Computed densities of states near the Fermi level of crystals of space group P-6m2 that contain selenium

For 10 crystals of space group P-6m2 that contain selenium, the densities of states near the Fermi level were calculated with LDA in Elk and collected in the table below. The crystal structures had been relaxed with rev-vdW-DF2 before these calculations. No calculation was needed for the mean atomic mass, which followed from the formula.

```json
[
  {"crystal": "ZrReSe2S2", "DOS within 0.2 eV of the Fermi level (states/eV per atom)": 0.502, "mean atomic mass (u)": 83},
  {"crystal": "WSnSe4", "DOS within 0.2 eV of the Fermi level (states/eV per atom)": 0.332, "mean atomic mass (u)": 103},
  {"crystal": "ReWSe2S2", "DOS within 0.2 eV of the Fermi level (states/eV per atom)": 0.478, "mean atomic mass (u)": 99},
  {"crystal": "NbTeSe", "DOS within 0.2 eV of the Fermi level (states/eV per atom)": 1.092, "mean atomic mass (u)": 100},
  {"crystal": "NbMoSe4", "DOS within 0.2 eV of the Fermi level (states/eV per atom)": 0.489, "mean atomic mass (u)": 84},
  {"crystal": "ReWSe4", "DOS within 0.2 eV of the Fermi level (states/eV per atom)": 0.616, "mean atomic mass (u)": 114},
  {"crystal": "ReWTe2Se2", "DOS within 0.2 eV of the Fermi level (states/eV per atom)": 0.449, "mean atomic mass (u)": 131},
  {"crystal": "TiWSe4", "DOS within 0.2 eV of the Fermi level (states/eV per atom)": 0.275, "mean atomic mass (u)": 91},
  {"crystal": "NbWSe4", "DOS within 0.2 eV of the Fermi level (states/eV per atom)": 0.483, "mean atomic mass (u)": 99},
  {"crystal": "VWSe4", "DOS within 0.2 eV of the Fermi level (states/eV per atom)": 0.390, "mean atomic mass (u)": 92}
]
```

At the two ends of the range of density of states near the Fermi level stood NbTeSe with 1.092 states/eV per atom and TiWSe4 with 0.275 states/eV per atom. The table showed no evident trend linking the mean atomic mass to the density of states near the Fermi level. The 7 crystals that contain tungsten had a mean density of states near the Fermi level of 0.432 states/eV per atom, the others one of 0.694 states/eV per atom. A close match in mean atomic mass (100 u for NbTeSe, 99 u for NbWSe4) did not carry over to the density of states near the Fermi level, which was 1.092 states/eV per atom and 0.483 states/eV per atom respectively.